### Mean nearest-neighbour distance, maximum atomic spin moment, formation energy and density computed for a set of crystals of four elements

The mean nearest-neighbour distance, maximum atomic spin moment, formation energy and density of 6 crystals of four elements were computed at the r2SCAN level with VASP 6.6.1. The table below collects the results.

```
crystal,structure,mean nearest-neighbour distance (Å),max. spin moment of an atom (μB),formation energy (eV/atom),density (g/cm³)
Mn5HgSe2S4,P3m1,2.465,4.494,-0.860,4.36
Sr2CuTeO6,I4/m,2.072,0.677,-2.080,6.11
SrLaFe2O5,P4/mmm,2.125,3.837,-2.528,5.91
Ca3HfCrO7,I4mm,2.047,1.995,-3.094,5.05
HfTi2VO8,P-4m2,1.953,1.039,-3.279,5.29
ZrHf2VO8,Cmmm,2.001,0.995,-3.497,7.32
```

As a tendency, the formation energy was higher for crystals with a larger mean nearest-neighbour distance. Against this tendency, the formation energy of SrLaFe2O5 (-2.528 eV/atom) was lower than that of Sr2CuTeO6 (-2.080 eV/atom), even though its mean nearest-neighbour distance was larger (2.125 Å against 2.072 Å). The calculated mean nearest-neighbour distance was largest for Mn5HgSe2S4 (2.465 Å) and smallest for HfTi2VO8 (1.953 Å).